# Table of shear modulus, Debye temperature and band gap for crystals that contain phosphorus

For each of 12 crystals that contain phosphorus, the following table gives the shear modulus, Debye temperature and band gap as calculated with PBEsol in GPAW.

| crystal | structure | shear modulus (GPa) | elastic Debye temperature (K) | band gap (eV) |
|---|---|---|---|---|
| BaPb2P2 | P-3m1 | 15.34 | 161 | 0.00 |
| BaPCl | Cc | 11.58 | 189 | 0.55 |
| CuBiPCl | Pmn2_1 | 19.19 | 206 | 0.44 |
| In3As2P | C222_1 | 28.11 | 253 | 0.00 |
| In4SbP3 | P-43m | 27.95 | 258 | 0.00 |
| In2AsP | P-4m2 | 29.47 | 264 | 0.00 |
| CsMg4P3 | P4/mmm | 21.27 | 317 | 1.27 |
| Al6Sb3As2P | Pmm2 | 34.25 | 336 | 0.40 |
| TaNbP4 | Cm | 114.61 | 532 | 0.00 |
| VFeP | half-Heusler | 117.54 | 627 | 0.27 |
| Sc2AsPO8 | I-4m2 | 76.22 | 647 | 4.15 |
| AlB3P4 | P-43m | 101.51 | 831 | 0.81 |

The lowest Debye temperature is found for BaPb2P2 (161 K), the highest Debye temperature for AlB3P4 (831 K). In most cases, a higher shear modulus goes together with a higher Debye temperature. One deviation concerns In3As2P and CsMg4P3, where the shear modulus is higher for In3As2P (28.11 GPa, compared with 21.27 GPa for CsMg4P3) but the Debye temperature of In3As2P (253 K) is lower than that of CsMg4P3 (317 K).